Table of density of states near the Fermi level and Debye temperature for crystals that contain nitrogen

The unnamed code was used with PBE to calculate the density of states near the Fermi level and Debye temperature of the 15 crystals that contain nitrogen tabulated below.

```json
[
  {"crystal": "NbMo3C2N2", "structure": "P3m1", "DOS within 0.2 eV of the Fermi level (states/eV per atom)": 0.28, "elastic Debye temperature (K)": 763},
  {"crystal": "TiMoN2", "structure": "P6_3/mmc", "DOS within 0.2 eV of the Fermi level (states/eV per atom)": 0.61, "elastic Debye temperature (K)": 822},
  {"crystal": "Ti2Nb3N5", "structure": "R-3m", "DOS within 0.2 eV of the Fermi level (states/eV per atom)": 0.46, "elastic Debye temperature (K)": 696},
  {"crystal": "Hf3Ti2N5", "structure": "C2/m", "DOS within 0.2 eV of the Fermi level (states/eV per atom)": 0.40, "elastic Debye temperature (K)": 575},
  {"crystal": "VN", "structure": "rock salt", "DOS within 0.2 eV of the Fermi level (states/eV per atom)": 0.87, "elastic Debye temperature (K)": 829},
  {"crystal": "Hf2CN", "structure": "P4/mmm", "DOS within 0.2 eV of the Fermi level (states/eV per atom)": 0.22, "elastic Debye temperature (K)": 543},
  {"crystal": "TaN", "structure": "NiAs type", "DOS within 0.2 eV of the Fermi level (states/eV per atom)": 0.17, "elastic Debye temperature (K)": 565},
  {"crystal": "HfTaN", "structure": "P4/nmm", "DOS within 0.2 eV of the Fermi level (states/eV per atom)": 0.47, "elastic Debye temperature (K)": 322},
  {"crystal": "WMoN2", "structure": "P6_3/mmc", "DOS within 0.2 eV of the Fermi level (states/eV per atom)": 0.36, "elastic Debye temperature (K)": 616},
  {"crystal": "In3AsN2", "structure": "I-4m2", "DOS within 0.2 eV of the Fermi level (states/eV per atom)": 0.16, "elastic Debye temperature (K)": 261},
  {"crystal": "WMo3N4", "structure": "C2/m", "DOS within 0.2 eV of the Fermi level (states/eV per atom)": 0.46, "elastic Debye temperature (K)": 698},
  {"crystal": "ZrN", "structure": "rock salt", "DOS within 0.2 eV of the Fermi level (states/eV per atom)": 0.34, "elastic Debye temperature (K)": 654},
  {"crystal": "HfN", "structure": "rock salt", "DOS within 0.2 eV of the Fermi level (states/eV per atom)": 0.31, "elastic Debye temperature (K)": 488},
  {"crystal": "Ti3InN4", "structure": "Pm-3m", "DOS within 0.2 eV of the Fermi level (states/eV per atom)": 0.48, "elastic Debye temperature (K)": 714},
  {"crystal": "AlGaAsN", "structure": "Pmm2", "DOS within 0.2 eV of the Fermi level (states/eV per atom)": 0.15, "elastic Debye temperature (K)": 426}
]
```

As a rule, though not without exception, a higher Debye temperature is accompanied by a higher density of states near the Fermi level in this set. One counter-example is NbMo3C2N2, whose Debye temperature of 763 K is higher than the 322 K of HfTaN. Even so, its density of states near the Fermi level is lower, at 0.28 states/eV per atom compared with 0.47 states/eV per atom.